## Computed volume per atom, effective hole mass and effective electron mass of crystals of space group P6_3mc that contain sulfur

The table below lists the volume per atom, effective hole mass and effective electron mass of 10 crystals of space group P6_3mc that contain sulfur, calculated with r2SCAN+D3(BJ) in VASP 6.6.1.

```
crystal  volume per atom (Å³)  hole mass (mₑ)  electron mass (mₑ)
MoSeS                   19.08           0.799                 0.6
WSeS                    19.17           0.715                 0.5
GaS                     21.44           0.471                 0.5
SnS2                    22.90           1.392                 0.4
ZrS2                    22.97           0.881                 0.7
Ga2SeS                  22.97           0.403                 0.5
GaInS2                  23.83           0.401                 0.2
SnSeS                   24.53           0.760                 0.4
GaInSeS                 25.45           0.334                 0.2
In2SeS                  28.05           0.298                 0.1
```

Crystals with a larger effective electron mass generally had a smaller volume per atom. Against the tendency, ZrS2 shows a larger effective electron mass than WSeS (0.7 mₑ vs. 0.5 mₑ), while its volume per atom is larger (22.97 Å³ vs. 19.17 Å³).